The following table contains 15 crystals of four elements. For each, the elastic constant C12, minimum optical phonon frequency and elastic constant C11 were computed with r2SCAN in the unnamed code.

| crystal | structure | C12 (GPa) | min. optical phonon at Γ (cm⁻¹) | C11 (GPa) |
|---|---|---|---|---|
| Li2TaNbO6 | R-3 | 52 | -114.6 | 282.6 |
| ZrTi2NbN4 | P4mm | 232 | 147.3 | 497.1 |
| TiVCN | P3m1 | 175 | 256.5 | 561.9 |
| Al3NiPtIr | P4mm | 153 | 75.0 | 294.6 |
| ZnCd5Se3S3 | P3m1 | 44 | 23.2 | 85.3 |
| AlGaCu2O4 | P-3m1 | 88 | 63.2 | 286.1 |
| SrSn2PbO6 | P4/mmm | 97 | -82.6 | 313.3 |
| ZrHfSiB | P4/mmm | 140 | 113.3 | 228.6 |
| TaWSi2Ge2 | P4/mmm | 133 | 130.0 | 330.7 |
| TaNbMoC2 | R3m | 142 | 105.5 | 496.9 |
| Ca2CdHgS4 | P3m1 | 43 | 16.1 | 63.5 |
| Y2ScAlO6 | P-6m2 | 133 | 105.2 | 261.4 |
| HfNb3C2N2 | P-6m2 | 185 | 95.8 | 566.6 |
| Ti2MoCN2 | I4/mmm | 240 | 156.2 | 590.7 |
| TiTaAlMo | P4mm | 126 | 136.6 | 276.9 |

The minimum optical phonon frequency ranges from -114.6 cm⁻¹ for Li2TaNbO6 to 256.5 cm⁻¹ for TiVCN. A higher minimum optical phonon frequency mostly goes together with a higher elastic constant C12 in this table. One departure from the trend concerns TiTaAlMo and Al3NiPtIr. With a minimum optical phonon frequency of 136.6 cm⁻¹, TiTaAlMo lies above Al3NiPtIr at 75.0 cm⁻¹, but its elastic constant C12, 126 GPa, is lower than that of Al3NiPtIr, 153 GPa. Another exception is found for TaWSi2Ge2 and HfNb3C2N2. Although TaWSi2Ge2 has the higher minimum optical phonon frequency, at 130.0 cm⁻¹ against 95.8 cm⁻¹, its elastic constant C12 of 133 GPa is lower than the 185 GPa obtained for HfNb3C2N2. Among the crystals in the table, 4 contain titanium. Their mean minimum optical phonon frequency is 174.2 cm⁻¹, while that of the rest is 48.2 cm⁻¹.

Negative entries in the phonon frequency table represent imaginary frequencies. Their presence means the structure is not stable in the form considered.